The table gives the Young's modulus, formation energy and Poisson's ratio calculated for 9 crystals of space group Pm. The calculations were performed with UPET at the PET-MAD-S 1.6+D3(BJ) level.

<table>
<tr><th>crystal</th><th>Young's modulus (GPa)</th><th>formation energy (eV/atom)</th><th>Poisson's ratio</th></tr>
<tr><td>Ga4AsP3</td><td>119.53</td><td>−0.484</td><td>0.2444</td></tr>
<tr><td>Al4AsP3</td><td>116.72</td><td>−0.677</td><td>0.2584</td></tr>
<tr><td>NbReMo2S8</td><td>89.33</td><td>−1.029</td><td>0.2250</td></tr>
<tr><td>In4AsP3</td><td>74.88</td><td>−0.353</td><td>0.3075</td></tr>
<tr><td>In4Se3S</td><td>51.60</td><td>−0.674</td><td>0.2387</td></tr>
<tr><td>Bi4Sb4TeSe6S5</td><td>48.38</td><td>−0.350</td><td>0.2757</td></tr>
<tr><td>In4TeS3</td><td>46.63</td><td>−0.648</td><td>0.2508</td></tr>
<tr><td>InSb3Te4Se2</td><td>43.09</td><td>−0.291</td><td>0.2651</td></tr>
<tr><td>Sb4Te2SeS3</td><td>34.31</td><td>−0.200</td><td>0.2508</td></tr>
</table>

The lowest Young's modulus is obtained for Sb4Te2SeS3, with 34.31 GPa, and the highest for Ga4AsP3, with 119.53 GPa. On the whole, crystals with a higher Young's modulus are found to have a lower formation energy. Contrary to this tendency, Ga4AsP3 has a higher Young's modulus than NbReMo2S8 (119.53 GPa against 89.33 GPa), while its formation energy is higher (−0.484 eV/atom against −1.029 eV/atom). When the crystals are grouped, the 3 that contain phosphorus show a mean Young's modulus of 103.71 GPa, while the remainder show 52.22 GPa. Along the series Al4AsP3 116.72 GPa, Ga4AsP3 119.53 GPa, In4AsP3 74.88 GPa, in which one element is exchanged for the one below it in the same group, the Young's modulus does not follow a monotonic course.